### Volume per atom and formation energy of crystals of space group P3m1 that contain phosphorus

Table of volume per atom and formation energy for 7 crystals of space group P3m1 that contain phosphorus. The calculations were done in VASP with r2SCAN. The mean atomic mass doesn't depend on the calculations at all. It follows from the formula.

```
crystal     volume per atom (Å³)  mean atomic mass (u)  formation energy (eV/atom)
Al6AsPN4                  13.509                 26.98                      −0.992
AlB2SbP2                  16.809                 38.72                      −0.066
Al3In3P2N4                15.969                 45.28                      −0.491
GaBAsP                    16.885                 46.61                      −0.049
In2BP3                    20.970                 55.56                       0.004
HfTiPC                    13.965                 67.34                      −0.957
Ta2NbP3                   19.686                 91.29                      −0.194
```

The volume per atom runs from 13.509 Å³ for Al6AsPN4 up to 20.970 Å³ for In2BP3. There is a general tendency for a larger volume per atom to come with a higher formation energy. Not every pair follows it. For Ta2NbP3 the volume per atom is 19.686 Å³ and for AlB2SbP2 it is 16.809 Å³, but the formation energy of Ta2NbP3 (−0.194 eV/atom) is lower than that of AlB2SbP2 (−0.066 eV/atom). If we group the 3 crystals that contain aluminium on their own, their volume per atom averages 15.429 Å³. The others average 17.877 Å³.